### A table of minimum direct gap and ionisation energy for sheets that contain hafnium

In the following table, 11 sheets that contain hafnium are compared by their minimum direct gap and ionisation energy, each value calculated with optB88-vdW in CP2K. Structural relaxation had already been done with PBE+D3(BJ), and the calculations use those structures.

```json
[
  {"crystal": "ZrHf3Se8", "form": "single layer", "minimum direct gap (eV)": 0.56, "ionisation energy (eV)": 5.77},
  {"crystal": "ZrHf2S6", "form": "2 layers", "minimum direct gap (eV)": 1.23, "ionisation energy (eV)": 6.75},
  {"crystal": "ZrHfSn2S8", "form": "single layer", "minimum direct gap (eV)": 1.61, "ionisation energy (eV)": 6.84},
  {"crystal": "ZrHfS4", "form": "single layer", "minimum direct gap (eV)": 1.17, "ionisation energy (eV)": 6.78},
  {"crystal": "ZrHfN2Cl2", "form": "single layer", "minimum direct gap (eV)": 2.33, "ionisation energy (eV)": 6.97},
  {"crystal": "HfTiS4", "form": "2 layers", "minimum direct gap (eV)": 0.38, "ionisation energy (eV)": 6.37},
  {"crystal": "HfBrN", "form": "2 layers", "minimum direct gap (eV)": 2.30, "ionisation energy (eV)": 6.45},
  {"crystal": "Hf2Se3S", "form": "single layer", "minimum direct gap (eV)": 0.77, "ionisation energy (eV)": 5.94},
  {"crystal": "Hf3SeS5", "form": "single layer", "minimum direct gap (eV)": 1.22, "ionisation energy (eV)": 6.36},
  {"crystal": "HfSn2Se6", "form": "single layer", "minimum direct gap (eV)": 0.87, "ionisation energy (eV)": 6.14},
  {"crystal": "ZrHf3N4Cl4", "form": "single layer", "minimum direct gap (eV)": 2.47, "ionisation energy (eV)": 7.02}
]
```

At one end of the range lies ZrHf3N4Cl4, with a minimum direct gap of 2.47 eV. At the other lies HfTiS4, with 0.38 eV. Where the minimum direct gap is larger, the ionisation energy is mostly higher too. An exception to the tendency is found in HfBrN and ZrHfS4, where the minimum direct gap is larger for HfBrN (2.30 eV versus 1.17 eV) while the ionisation energy of HfBrN is lower (6.45 eV versus 6.78 eV).